For 19 sheets that contain selenium, the table lists band gap, mean nearest-neighbour distance and layer spacing as calculated at the PBE+D3(BJ) level in VASP.

| crystal | form | band gap (eV) | mean nearest-neighbour distance (Å) | layer spacing (Å) |
|---|---|---|---|---|
| TiSnSe2S2 | 2 layers | 0.00 | 2.5053 | 5.9115 |
| ZrHfSe4 | 3 layers | 0.26 | 2.6709 | 6.0713 |
| NbMoSe2S2 | 2 layers | 0.00 | 2.4576 | 6.0734 |
| ZrHf2Se3S3 | 3 layers | 0.51 | 2.5788 | 5.9557 |
| ZrPtTe2Se2 | 2 layers | 0.00 | 2.6194 | 5.9385 |
| HfSeS | parallel, S over S | 0.64 | 2.5817 | 5.9528 |
| SnTeSe | parallel, Te over Se | 0.00 | 2.8188 | 7.1125 |
| TaMoSe4 | 4 layers | 0.00 | 2.5544 | 6.2335 |
| In2SeS | parallel, Se over S | 1.29 | 2.5981 | 8.9491 |
| W4Se3S5 | 2 layers | 1.18 | 2.4395 | 6.1954 |
| HgSnSe2 | 2 layers | 0.82 | 2.6435 | 4.7376 |
| ZrHfSeS3 | 2 layers | 0.74 | 2.5615 | 5.8746 |
| AsPTeSe2 | 2 layers | 0.19 | 2.5118 | 6.6586 |
| PtSe2 | parallel, Se over Se | 0.83 | 2.5162 | 6.1774 |
| ZrSnTe2Se2 | 2 layers | 0.00 | 2.7796 | 6.5424 |
| PtTeSe | parallel, Te over Se | 0.38 | 2.5962 | 6.3283 |
| NbW3Se4S4 | 2 layers | 0.00 | 2.4592 | 6.0715 |
| HfSe2 | parallel, Se over a deeper Se | 0.43 | 2.6694 | 6.1008 |
| Sc2Te2Se | turned 180°, Te over Se | 0.42 | 2.7748 | 10.3472 |

For these crystals, mean nearest-neighbour distance and band gap appear unrelated. TaMoSe4 and ZrHfSeS3 have nearly the same mean nearest-neighbour distance (2.5544 Å and 2.5615 Å) but clearly different band gap (0.00 eV and 0.74 eV).